# Results for crystals of space group Cmcm: volume per atom and formation energy

Here we report calculated volume per atom and formation energy for 18 crystals of space group Cmcm. All values come from PBE+U calculations run in VASP 6.6.1.

| crystal | volume per atom (Å³) | formation energy (eV/atom) |
|---|---|---|
| Eu3NbB7 | 13.4 | -0.07 |
| EuRu2GeC | 16.6 | -0.25 |
| Eu2ErSi4 | 22.2 | -0.45 |
| Gd2Ga9Ir3 | 17.1 | -0.65 |
| EuFe2Ni3P3 | 13.4 | -0.70 |
| Ga2InCo3O9 | 10.9 | -1.63 |
| VMnNiO4 | 12.1 | -1.82 |
| RbNaMnO3 | 14.9 | -1.83 |
| GaNi2PO6 | 12.4 | -1.91 |
| Mn2SnO5 | 12.9 | -1.95 |
| ZrCo2O5 | 12.4 | -2.14 |
| TiMnCoO4 | 12.4 | -2.38 |
| MgV2O5 | 13.3 | -2.64 |
| Rb2VF5 | 19.4 | -3.12 |
| Gd3RuO7 | 13.4 | -3.14 |
| CaYVO4 | 12.7 | -3.17 |
| HfMnHgF7 | 15.2 | -3.18 |
| RbTiMnF7 | 14.6 | -3.40 |

We find no clear relation between the formation energy and the volume per atom in this table. The mean volume per atom is 12.7 Å³ among the 10 entries that contain oxygen and 16.5 Å³ among those that do not. Rb2VF5 and CaYVO4 have almost the same formation energy (-3.12 eV/atom and -3.17 eV/atom) but a clearly different volume per atom: 19.4 Å³ against 12.7 Å³.